Calculations with PET-OMat-S in UPET gave the defect formation energy and maximum shift of a host atom listed here for 10 point defects in crystals that contain hafnium.

| crystal | crystal structure | defect | defect formation energy (eV) | max. shift of a host atom (Å) |
|---|---|---|---|---|
| HfMo2 | cubic Laves | H interstitial, cell of 25 atoms | -0.1 | 0.05 |
| Hf2Sn2TeS7 | Cm | Te interstitial, cell of 25 atoms | 0.8 | 0.19 |
| HfMoN2 | P-6m2 | N vacancy (next to 3 Hf and 3 Mo), cell of 31 atoms | 1.6 | 0.16 |
| ZrHfTi2O8 | P2 | Cu interstitial, cell of 37 atoms | 2.1 | 0.11 |
| Hf2NiPtGe2 | P-4m2 | Pt-on-Hf antisite, cell of 24 atoms | 3.1 | 0.11 |
| ZrHf4CN4 | R3m | N vacancy (site 3 of 4), cell of 29 atoms | 3.4 | 0.07 |
| ZrHfN2 | P4/mmm | N vacancy (next to 4 Hf and 2 Zr), −0.8% biaxial strain in the (001) plane, cell of 31 atoms | 3.4 | 0.02 |
| HfIN | – | N vacancy, sheet, cell of 23 atoms | 3.4 | 0.10 |
| ZrHf2TiO8 | P-42m | Cu interstitial, cell of 49 atoms | 3.8 | 0.13 |
| HfTe2 | – | Hf vacancy, sheet, cell of 35 atoms | 4.3 | 0.10 |

The largest maximum shift of a host atom in the table belongs to the Te interstitial in Hf2Sn2TeS7, at 0.19 Å, and the smallest to the N vacancy in ZrHfN2, at 0.02 Å. Here the defect formation energy shows no consistent relation to the maximum shift of a host atom. Defect energies are for neutral defects, with atoms exchanged with the pure elements.